For each of 17 chlorine-doped crystals, we calculated the density of states near the Fermi level and distance to the site's neighbours with r2SCAN, using VASP, and the results are collected in the table below.

```json
[
  {"crystal": "Ta3NbC4", "crystal structure": "P-6m2", "defect": "Cl-doped, cell of 32 atoms", "DOS within 0.4 eV of the Fermi level (states/eV per atom)": 0.36, "mean distance to neighbours (Å)": 2.58},
  {"crystal": "PtTe2", "crystal structure": "CdI2 type", "defect": "Cl-doped, cell of 27 atoms", "DOS within 0.4 eV of the Fermi level (states/eV per atom)": 0.38, "mean distance to neighbours (Å)": 2.78},
  {"crystal": "Hf4CN2", "crystal structure": "I-4m2", "defect": "Cl-doped, cell of 35 atoms", "DOS within 0.4 eV of the Fermi level (states/eV per atom)": 0.45, "mean distance to neighbours (Å)": 2.49},
  {"crystal": "CdSn2Te2Se", "crystal structure": "P3m1", "defect": "Cl-doped, cell of 24 atoms", "DOS within 0.4 eV of the Fermi level (states/eV per atom)": 0.20, "mean distance to neighbours (Å)": 3.08},
  {"crystal": "Zr3TiC4", "crystal structure": "Pm-3m", "defect": "Cl-doped, cell of 32 atoms", "DOS within 0.4 eV of the Fermi level (states/eV per atom)": 0.21, "mean distance to neighbours (Å)": 2.49},
  {"crystal": "KB6", "crystal structure": "Pm-3m", "defect": "Cl-doped, cell of 28 atoms", "DOS within 0.4 eV of the Fermi level (states/eV per atom)": 0.09, "mean distance to neighbours (Å)": 2.30},
  {"crystal": "Zr2NbCN2", "crystal structure": "Imm2", "defect": "Cl-doped, cell of 30 atoms", "DOS within 0.4 eV of the Fermi level (states/eV per atom)": 0.34, "mean distance to neighbours (Å)": 2.55},
  {"crystal": "TiMoP2", "crystal structure": "Imm2", "defect": "Cl-doped, cell of 36 atoms", "DOS within 0.4 eV of the Fermi level (states/eV per atom)": 0.33, "mean distance to neighbours (Å)": 2.54},
  {"crystal": "WC", "crystal structure": "WC type", "defect": "Cl-doped, cell of 36 atoms", "DOS within 0.4 eV of the Fermi level (states/eV per atom)": 0.13, "mean distance to neighbours (Å)": 2.32},
  {"crystal": "AlMoB", "crystal structure": "Cmcm", "defect": "Cl-doped, cell of 30 atoms", "DOS within 0.4 eV of the Fermi level (states/eV per atom)": 0.25, "mean distance to neighbours (Å)": 2.17},
  {"crystal": "BaRuO3", "crystal structure": "P6_3/mmc", "defect": "Cl-doped, cell of 30 atoms", "DOS within 0.4 eV of the Fermi level (states/eV per atom)": 0.67, "mean distance to neighbours (Å)": 2.40},
  {"crystal": "TiWC2", "crystal structure": "R-3m", "defect": "Cl-doped, cell of 52 atoms", "DOS within 0.4 eV of the Fermi level (states/eV per atom)": 0.29, "mean distance to neighbours (Å)": 2.48},
  {"crystal": "W2C", "crystal structure": "P-31m", "defect": "Cl-doped, cell of 27 atoms", "DOS within 0.4 eV of the Fermi level (states/eV per atom)": 0.52, "mean distance to neighbours (Å)": 2.36},
  {"crystal": "TaNbN", "crystal structure": "P31m", "defect": "Cl-doped, cell of 27 atoms", "DOS within 0.4 eV of the Fermi level (states/eV per atom)": 0.48, "mean distance to neighbours (Å)": 2.34},
  {"crystal": "In2TeSe", "crystal structure": "R-3m", "defect": "Cl-doped, cell of 28 atoms", "DOS within 0.4 eV of the Fermi level (states/eV per atom)": 0.45, "mean distance to neighbours (Å)": 3.11},
  {"crystal": "MoB2", "crystal structure": "P6/mmm", "defect": "Cl-doped, cell of 24 atoms", "DOS within 0.4 eV of the Fermi level (states/eV per atom)": 0.39, "mean distance to neighbours (Å)": 2.39},
  {"crystal": "TaS2", "crystal structure": "–", "defect": "Cl-doped, sheet, cell of 36 atoms", "DOS within 0.4 eV of the Fermi level (states/eV per atom)": 0.32, "mean distance to neighbours (Å)": 2.73}
]
```

Cl-doped BaRuO3 stands out with the highest density of states near the Fermi level in the table (0.67 states/eV per atom), while the lowest density of states near the Fermi level belongs to Cl-doped KB6 (0.09 states/eV per atom). We looked for a connection between distance to the site's neighbours and density of states near the Fermi level in these data but found none that is clear.